**A table of band gap, mean nearest-neighbour distance and density for crystals of space group Cmmm that contain fluorine**

This table brings together 10 crystals of space group Cmmm that contain fluorine and their band gap, mean nearest-neighbour distance and density. The numbers come from PBEsol calculations run in GPAW.

```json
[
  {"crystal": "MgZnH2F2", "band gap (eV)": 0.8, "mean nearest-neighbour distance (Å)": 1.90, "density (g/cm³)": 3.4},
  {"crystal": "MgZnF4", "band gap (eV)": 4.8, "mean nearest-neighbour distance (Å)": 2.00, "density (g/cm³)": 4.1},
  {"crystal": "LaSc2F9", "band gap (eV)": 6.1, "mean nearest-neighbour distance (Å)": 2.05, "density (g/cm³)": 2.9},
  {"crystal": "YAg2Te2F", "band gap (eV)": 0.0, "mean nearest-neighbour distance (Å)": 2.68, "density (g/cm³)": 6.4},
  {"crystal": "AlCuF4", "band gap (eV)": 0.5, "mean nearest-neighbour distance (Å)": 1.87, "density (g/cm³)": 3.8},
  {"crystal": "TaPF", "band gap (eV)": 0.0, "mean nearest-neighbour distance (Å)": 2.27, "density (g/cm³)": 8.0},
  {"crystal": "SrZnH2F2", "band gap (eV)": 0.6, "mean nearest-neighbour distance (Å)": 2.06, "density (g/cm³)": 3.7},
  {"crystal": "CuSbF4", "band gap (eV)": 0.0, "mean nearest-neighbour distance (Å)": 2.15, "density (g/cm³)": 4.9},
  {"crystal": "RbKAl2F8", "band gap (eV)": 7.0, "mean nearest-neighbour distance (Å)": 1.99, "density (g/cm³)": 3.4},
  {"crystal": "CuAsF4", "band gap (eV)": 0.0, "mean nearest-neighbour distance (Å)": 2.08, "density (g/cm³)": 4.4}
]
```

If we split the table, the 3 crystals that contain copper come to a mean band gap of 0.2 eV, against 2.8 eV for all others. On the whole, crystals with a higher density have a smaller band gap, though not every pair follows this. Not all crystals follow this pattern. The density is higher for MgZnF4 (4.1 g/cm³) than for SrZnH2F2 (3.7 g/cm³), whereas the band gap of MgZnF4 (4.8 eV) is larger than that of SrZnH2F2 (0.6 eV).